# Crystals that contain cadmium and their calculated band gap, effective electron mass and volume per atom

The table lists the band gap, effective electron mass and volume per atom of 12 crystals that contain cadmium, all calculated with PBEsol in VASP. Band gaps from PBEsol are usually smaller than measured ones.

| crystal | band gap (eV) | electron mass (mₑ) | volume per atom (Å³) |
|---|---|---|---|
| BeCd2HgSe4 (Pmm2) | 0.40 | 0.064 | 25.1 |
| Ga2CdO4 (R3m) | 1.46 | 0.206 | 11.9 |
| MgCdS2O8 (Amm2) | 3.68 | 0.477 | 11.8 |
| Mg4CdS5 (I-4m2) | 2.60 | 0.245 | 23.0 |
| CdGe2SnO7 (C2) | 1.83 | 0.241 | 13.0 |
| Y3AlCdS7 (P6_3) | 2.13 | 0.545 | 20.4 |
| ZnCdTe2 (Cm) | 0.85 | 0.072 | 31.0 |
| Be4CdS5 (I-4m2) | 2.65 | 0.430 | 16.0 |
| Sc4ZnCdO8 (R3m) | 3.24 | 0.508 | 12.6 |
| HfCd4SnO8 (P2/m) | 0.92 | 0.183 | 12.8 |
| Ba2Sr3CdO6 (Pmm2) | 1.79 | 0.415 | 17.4 |
| MgZn2CdSe4 (Amm2) | 1.19 | 0.117 | 26.1 |

On the whole, the crystals with a larger band gap are also the ones with a larger effective electron mass. Take MgCdS2O8 and Y3AlCdS7: the band gap is larger for MgCdS2O8 (3.68 eV against 2.13 eV), but the effective electron mass is smaller (0.477 mₑ against 0.545 mₑ). The largest band gap belongs to MgCdS2O8, at 3.68 eV, and the smallest band gap to BeCd2HgSe4, at 0.40 eV. For the 4 crystals that contain sulfur, the mean band gap comes to 2.77 eV. The others average 1.46 eV.